Using SevenNet-0 in SevenNet, we computed the longitudinal speed of sound and formation energy of 17 crystals that contain indium. The table summarizes these results.

```
crystal,longitudinal speed of sound (km/s),formation energy (eV/atom)
Al2In3BP6 (Cm),5.31,-0.23
In2TeSe (P4/mmm),3.07,-0.35
GaIn2P3 (Cc),4.73,-0.27
AlGaInN3 (I4mm),6.48,-0.28
YAlInN3 (Cm),6.19,-0.91
YAl2Ga2InN6 (Cm),6.73,-0.75
LuGaIn2 (P4/mmm),2.80,-0.38
AlGa3In6P10 (C2),4.84,-0.30
AlIn2Cu3O6 (C2/m),5.63,-1.44
In3AsPN (Imm2),3.94,0.02
ScNbInC (P6_3mc),5.19,-0.60
Mg2AlGaIn2O8 (Pm),6.60,-2.24
In4SbP3 (Amm2),3.74,-0.15
Y3Al2InN6 (P3m1),6.11,-1.06
Sc3In2N5 (C2/m),7.15,-1.08
In4Bi3As (P-43m),2.69,-0.02
Sc2Al3InCd3O12 (Cm),6.20,-2.36
```

Among these crystals, the longitudinal speed of sound is highest for Sc3In2N5 (7.15 km/s). It is lowest for In4Bi3As (2.69 km/s). Crystals with a higher longitudinal speed of sound tend to have a lower formation energy. The trend is not strict. An exception appears for Al2In3BP6 and LuGaIn2. Their longitudinal speeds of sound are 5.31 km/s and 2.80 km/s, so the longitudinal speed of sound of Al2In3BP6 is higher. Their formation energies are −0.23 eV/atom and −0.38 eV/atom, so the formation energy of Al2In3BP6 is higher. We separate the 9 crystals that contain aluminium from the rest. Their mean longitudinal speed of sound is 6.01 km/s, against 4.16 km/s for the others. Consider YAl2Ga2InN6 and Mg2AlGaIn2O8. Their longitudinal speeds of sound are close (6.73 km/s and 6.60 km/s). Their formation energies are clearly different (−0.75 eV/atom and −2.24 eV/atom).